# Films that contain selenium and their minimum direct gap and electron affinity

Here we compare 10 films that contain selenium. For each, the table gives the minimum direct gap and electron affinity. These were calculated with LDA, using SIESTA. Structure relaxation was done separately, with r2SCAN.

```
crystal               crystal structure    film  minimum direct gap (eV)  electron affinity (eV)
Sc2GeTe3Se(010)                    Imm2  14.5 Å                     0.50                    4.44
Zn2CdHg3Se3S3(10-10)               P31m  18.5 Å                     0.78                    4.78
Ge4SnTe4Se(11-20)                   R3m   4.2 Å                     0.90                    4.12
GaIn3Te2Se2(100)                     C2   8.2 Å                     0.98                    4.58
Cd2Pb3Se5(010)                     C2/m   9.0 Å                     1.07                    4.02
Li3AlGa2Se3S3(010)                   Cm  16.5 Å                     1.29                    4.39
Pb4TeSeS2(100)                     C2/m  14.0 Å                     1.31                    4.27
GeSnSeS(11-20)                      R3m   4.0 Å                     1.53                    3.82
ZnCd4Te4Se(11-20)                   R3m   6.7 Å                     1.55                    4.01
Mg3HgSe2S2(11-20)                  P3m1   8.3 Å                     2.18                    3.93
```

The largest minimum direct gap in the table is that of Mg3HgSe2S2(11-20). The smallest is that of Sc2GeTe3Se(010). A larger minimum direct gap usually means a smaller electron affinity in this table. The link is a tendency, not an exact one.

Li3AlGa2Se3S3(010) and Ge4SnTe4Se(11-20) do not fit the tendency. Li3AlGa2Se3S3(010) has a larger minimum direct gap (1.29 eV, against 0.90 eV for Ge4SnTe4Se(11-20)). Its electron affinity is larger all the same (4.39 eV, against 4.12 eV). Consider the 5 crystals that contain sulfur. Their minimum direct gap averages 1.42 eV. For all other crystals, the average is 1.00 eV.